**Computed ionisation energy, electron affinity and band gap for films that contain vanadium**

The table lists the calculated ionisation energy, electron affinity and band gap of 11 films that contain vanadium. All values were obtained with r2SCAN in VASP 6.6.1.

```
crystal        crystal structure    film  ionisation energy (eV)  electron affinity (eV)  band gap (eV)
NbVO4(100)               P-42_1m   7.0 Å                    5.64                     5.0            0.7
V2O5(100)                   Pmmn   8.8 Å                    7.54                     5.7            1.8
TaVO5(010)                P2_1/m   7.4 Å                    6.93                     5.0            1.9
NbVO5(010)                    Cm   9.2 Å                    7.01                     4.9            2.1
BiVO4(110)              I4_1/amd   7.7 Å                    7.72                     5.3            2.4
V2Zn2O7(110)                C2/m   5.0 Å                    8.01                     5.2            2.8
NbVBi2O8(100)              I-4m2  11.1 Å                    7.52                     4.6            2.9
V2CdO6(010)                 C2/m   3.6 Å                    7.62                     4.7            2.9
LaVO4(110)              I4_1/amd   7.9 Å                    7.39                     4.1            3.3
LuVO4(001)                I4_1/a   5.5 Å                    7.78                     4.4            3.4
YVO4(001)                 I4_1/a   5.6 Å                    7.64                     4.1            3.5
```

- In general, a larger electron affinity is accompanied by a smaller band gap.
- This trend is not followed by BiVO4(110) and NbVO4(100). For BiVO4(110), the electron affinity is 5.3 eV and the band gap is 2.4 eV, while for NbVO4(100) they are 5.0 eV and 0.7 eV. Thus the electron affinity of BiVO4(110) is larger, but its band gap is larger.
- Of the crystals listed, YVO4(001) has the largest band gap (3.5 eV) and NbVO4(100) the smallest band gap (0.7 eV).